The table contains 10 crystals of space group R3m together with their minimum direct gaps, which were calculated with SCAN in VASP. Before these calculations, all structures had been relaxed with PBEsol. The mean atomic mass in the table was not a result of the calculations but followed directly from the formula of each crystal.

```
crystal     mean atomic mass (u)  minimum direct gap (eV)
AlBPN                         21                     2.08
AlGaB2N4                      22                     4.00
Si7Ge                         34                     1.68
AgNO3                         34                     2.50
Y2ScGaN4                      44                     1.79
Sc2GaIn2N5                    46                     2.25
SiSn                          73                     0.67
MgCd3Se3S                     79                     1.34
CdSnSeS                       86                     0.75
MgPbTeSe                     110                     1.30
```

The minimum direct gap ranged from 0.67 eV for SiSn to 4.00 eV for AlGaB2N4. I found that a higher mean atomic mass usually went together with a smaller minimum direct gap. This did not hold for Sc2GaIn2N5 and Si7Ge. The mean atomic mass of Sc2GaIn2N5 was higher, 46 u against 34 u, yet its minimum direct gap was larger, 2.25 eV against 1.68 eV. The mean minimum direct gap was 2.52 eV for the 5 crystals that contain nitrogen and 1.15 eV for the remaining ones. The calculations did not establish whether all of the crystals can be synthesised, and some of them are known only on paper.